Here is what I got for 11 point defects in crystals that contain nitrogen. The table lists their outward shift of the neighbours, defect formation energy and maximum shift of a host atom, all calculated with SevenNet-0 in SevenNet 0.13.0.

| crystal | crystal structure | defect | mean outward shift of neighbours (Å) | defect formation energy (eV) | max. shift of a host atom (Å) |
|---|---|---|---|---|---|
| Sc4In3N7 | R3m | Sc-on-In antisite (site 3 of 3), cell of 42 atoms | −0.04 | −4.390 | 0.05 |
| Al2Ga3N5 | Cm | Al-on-Ga antisite (site 3 of 3), cell of 30 atoms | −0.06 | −1.860 | 0.06 |
| Ca6SiBiN2 | Fm-3m | Bi-on-Si antisite, cell of 40 atoms | 0.05 | −1.526 | 0.05 |
| AlGaIn4N6 | P3m1 | Ga-on-In antisite (site 4 of 4), cell of 36 atoms | −0.16 | −1.127 | 0.19 |
| Ta2NbN3 | P-6m2 | Nb-on-Ta antisite, cell of 24 atoms | 0.02 | 0.038 | 0.03 |
| WMoN2 | P3m1 | Mo vacancy (site 1 of 2), cell of 31 atoms | −0.04 | 0.752 | 0.17 |
| MoN | P6_3/mmc | Mo vacancy (site 1 of 2), cell of 31 atoms | −0.02 | 0.929 | 0.20 |
| Ge3N4 | P6_3/m | N vacancy (site 1 of 2), cell of 27 atoms | −0.16 | 2.131 | 0.16 |
| ZnGa6SiN8 | P-42m | N vacancy (next to 3 Ga and 1 Si), cell of 31 atoms | −0.08 | 4.344 | 0.23 |
| Al5GaN6 | P31m | Ga-on-N antisite (site 1 of 3), cell of 36 atoms | 0.39 | 8.976 | 0.82 |
| SiGeN2O | P2_1 | Si vacancy, cell of 29 atoms | −0.03 | 12.249 | 0.43 |

In this set, the outward shift of the neighbours and the defect formation energy don't seem to be connected in any obvious way.

I treated the defects as neutral and took the pure elements as the reference for exchanged atoms.